Table of minimum direct gaps for crystals of three elements

For 13 crystals of three elements, minimum direct gaps were computed at the HSE06@PBE level with GPAW, as listed below. Geometry relaxation was done separately, with PBEsol. Unlike the other columns, mean atomic mass follows directly from the formula.

```
crystal          structure  mean atomic mass (u)  minimum direct gap (eV)
Al4P3N               P-43m                    27                    1.431
YInN2                 C2/m                    58                    1.451
Ga3AlAs4             P-43m                    67                    1.544
Zn3PbTe4            P6_3mc                   114                    1.803
KPbCl3    cubic perovskite                    71                    2.524
Li2HgI4              P-42m                   103                    2.546
AlBiO3                P4mm                    57                    3.526
Ga3AlN4               Pmm2                    37                    3.579
LiAlBr4               Cmmm                    59                    3.667
CsAuO2                Cmcm                    90                    3.709
NaAgCl2               R-3m                    50                    4.165
NaTaO3               Fd-3m                    50                    4.623
CsKF2               P4/mmm                    53                    7.229
```

Of all entries, CsKF2 reaches the largest minimum direct gap (7.229 eV), while Al4P3N has the smallest (1.431 eV). Minimum direct gap and mean atomic mass look unrelated across these entries.